**Calculated density, formation energy, mean nearest-neighbour distance and density of states near the Fermi level of crystals that contain titanium**

This table collects calculated density, formation energy, mean nearest-neighbour distance and density of states near the Fermi level for 8 crystals that contain titanium, obtained with PBE as implemented in GPAW.

| crystal | structure | density (g/cm³) | formation energy (eV/atom) | mean nearest-neighbour distance (Å) | DOS within 0.2 eV of the Fermi level (states/eV per atom) |
|---|---|---|---|---|---|
| TiAlW2 | P4/mmm | 11.55 | 0.0481 | 2.68 | 0.69 |
| TiTa2C3 | P-3m1 | 11.31 | -0.7688 | 2.21 | 0.31 |
| TiRuSn | P6_3/mmc | 8.77 | -0.3452 | 2.69 | 0.68 |
| TiIrSi2 | Pmc2_1 | 8.56 | -0.5130 | 2.41 | 0.62 |
| Ti2NbMoC4 | P2/m | 6.60 | -0.6404 | 2.18 | 0.38 |
| TiGe | NiAs type | 5.54 | -0.4173 | 2.63 | 0.46 |
| TiCrC | R3m | 5.42 | -0.3745 | 2.01 | 0.85 |
| Zr2Ti2Si3Ge | Pm | 5.40 | -0.7817 | 2.56 | 0.36 |

On the whole, the formation energy follows the density of states near the Fermi level, with a higher density of states near the Fermi level usually accompanied by a higher formation energy. This does not hold for TiIrSi2 and TiGe. The density of states near the Fermi level of TiIrSi2 is higher (0.62 states/eV per atom against 0.46 states/eV per atom), while its formation energy is lower (-0.5130 eV/atom against -0.4173 eV/atom). At 0.0481 eV/atom, the formation energy of TiAlW2 is the highest in the table, while Zr2Ti2Si3Ge has the lowest, -0.7817 eV/atom.